This table gathers calculated maximum zone-centre phonon frequency without LO shift and mean nearest-neighbour distance for 14 crystals that contain mercury. The calculations were done in VASP 6.6.1 with PBEsol. Note for the mean atomic mass: it comes from the formula alone, not from the calculations.

\begin{tabular}{lrrrr}
\hline
crystal & structure & mean atomic mass (u) & max. phonon at Γ, no LO shift (cm⁻¹) & mean nearest-neighbour distance (Å) \\
\hline
Na3Hg & Fm-3m & 67.4 & 143.7 & 3.2847 \\
RbHgBr3 & cubic perovskite & 105.2 & 155.6 & 2.9894 \\
CaHg2Sb2 & P-3m1 & 137.0 & 143.0 & 2.9241 \\
Ta2HgMo & Heusler & 164.6 & 187.8 & 2.8320 \\
Cs2HgS2 & Pbam & 106.1 & 371.8 & 2.8093 \\
Ga2Hg & antifluorite & 113.3 & 127.2 & 2.7681 \\
Hg2AsBr & P3m1 & 139.0 & 190.2 & 2.6448 \\
Hg5TeSe2S2 & Imm2 & 135.3 & 245.2 & 2.6293 \\
CdHgTeS & R3m & 118.2 & 257.7 & 2.6132 \\
Cd3HgSe2S2 & P3m1 & 95.0 & 284.1 & 2.5706 \\
Cd2Hg2SeS3 & P3m1 & 100.1 & 286.4 & 2.5508 \\
GaHgSbS & R3m & 106.0 & 310.6 & 2.4653 \\
BaHgF4 & R-3m & 69.0 & 320.7 & 2.4458 \\
Mg5HgO6 & P-6m2 & 34.8 & 619.8 & 2.0642 \\
\hline
\end{tabular}

The maximum zone-centre phonon frequency without LO shift and the mean nearest-neighbour distance mostly move in opposite directions here. The tendency does not hold everywhere. Compare Cs2HgS2 and CdHgTeS: the maximum zone-centre phonon frequency without LO shift is 371.8 cm⁻¹ for Cs2HgS2 and 257.7 cm⁻¹ for CdHgTeS, while the mean nearest-neighbour distance is 2.8093 Å for Cs2HgS2 and 2.6132 Å for CdHgTeS, so the mean nearest-neighbour distance of Cs2HgS2 is larger.